Below are 8 films that contain strontium with their band gap and surface energy. The values come from PBE calculations in FLEUR.

| crystal | crystal structure | film | band gap (eV) | surface energy (J/m²) |
|---|---|---|---|---|
| SrF2(311) | fluorite | 10.6 Å | 5.39 | 0.803 |
| Sr2H3I(11-20) | P-3m1 | 10.6 Å | 2.39 | 0.386 |
| BaSrH4(101) | P4/mmm | 7.1 Å | 2.00 | 0.249 |
| SrSnSe2(11-20) | R-3m | 8.8 Å | 1.58 | 0.372 |
| SrMg2N2(11-20) | P-3m1 | 7.3 Å | 0.67 | 1.278 |
| SrCa(110) | P4/mmm | 17.3 Å | 0.00 | 0.403 |
| SrPd2As2(100) | I4/mmm | 8.9 Å | 0.00 | 0.711 |
| SrCdSi3(100) | I4mm | 9.3 Å | 0.00 | 0.502 |

In this table the band gap and the surface energy show no clear relation.